## Calculated formation energy and volume per atom of crystals that contain gallium

For 8 crystals that contain gallium, the formation energy and volume per atom were computed at the PBEsol+D3(BJ) level with GPAW 26.7.0. The results are collected in the table. The mean atomic mass given in the table is derived from the formula, not from the calculations.

| crystal | structure | formation energy (eV/atom) | volume per atom (Å³) | mean atomic mass (u) |
|---|---|---|---|---|
| Al2GaAsP2 | P3m1 | -0.397 | 20.8 | 43.4 |
| Ga2InN3 | P3m1 | -0.359 | 12.8 | 49.4 |
| Ga2InP3 | P3m1 | -0.260 | 21.6 | 57.9 |
| Al2GaSbP2 | P3m1 | -0.228 | 22.6 | 51.2 |
| Ga2InAs3 | P3m1 | -0.198 | 24.0 | 79.8 |
| Ga3SbAsP | P3m1 | -0.178 | 23.3 | 72.8 |
| GaInSbAs | Pmm2 | -0.082 | 27.4 | 95.3 |
| Ga2InSb3 | P3m1 | -0.034 | 29.5 | 103.3 |

- Where the volume per atom is larger, the formation energy is, as a rule, higher too.
- An exception is formed by Al2GaAsP2 and Ga2InN3: the volume per atom of Al2GaAsP2 (20.8 Å³) is larger than that of Ga2InN3 (12.8 Å³), yet its formation energy (-0.397 eV/atom) is lower than that of Ga2InN3 (-0.359 eV/atom).
- The formation energy ranges from -0.397 eV/atom for Al2GaAsP2 to -0.034 eV/atom for Ga2InSb3.
- Averaged over the 4 crystals that contain antimony, the formation energy is -0.131 eV/atom. For the other crystals the average is -0.303 eV/atom.